Calculations with LDA in Quantum ESPRESSO provided the volume per atom and minimum direct gap of 13 crystals that contain zirconium, which are summarized in the table below. Unlike the other columns, the mean atomic mass is taken from the formula and not from the calculations.

| crystal | structure | volume per atom (Å³) | mean atomic mass (u) | minimum direct gap (eV) |
|---|---|---|---|---|
| Ba2ZrSnO6 | Fm-3m | 13.984 | 58.1 | 4.404 |
| BaZr2PbO6 | Amm2 | 14.226 | 62.3 | 3.748 |
| ZrO2 | P2_1/c | 11.323 | 41.1 | 3.680 |
| ZrSO | P2_13 | 14.930 | 46.4 | 2.995 |
| ZrTiPb2O6 | I4mm | 12.952 | 64.9 | 2.522 |
| Sr2ZrTiO6 | Fm-3m | 12.560 | 41.0 | 2.458 |
| Ba2ZrTiO6 | Fm-3m | 13.237 | 51.0 | 2.385 |
| CaZrSeO2 | P4/mmm | 17.649 | 48.5 | 2.342 |
| ZrCoSb | half-Heusler | 17.789 | 90.6 | 1.792 |
| ZrTiPb2O6 | P4/mmm | 12.850 | 64.9 | 1.597 |
| ZrPb3O5 | I4/mcm | 15.458 | 88.1 | 1.592 |
| ZrGeO4 | Cmmm | 10.827 | 38.0 | 1.380 |
| ZrPdGe | half-Heusler | 18.414 | 90.1 | 1.233 |

Among these crystals, ZrPdGe has the largest volume per atom (18.414 Å³), while ZrGeO4 has the smallest (10.827 Å³). There is a general tendency for the volume per atom to be larger in crystals whose mean atomic mass is higher. Not every pair follows the rule. For ZrTiPb2O6 (P4/mmm) the mean atomic mass is 64.9 u and for ZrSO it is 46.4 u, yet the volume per atom of ZrTiPb2O6 (P4/mmm) (12.850 Å³) is smaller than that of ZrSO (14.930 Å³).

LDA usually gives volumes slightly smaller than measured ones, and therefore densities that are slightly too high.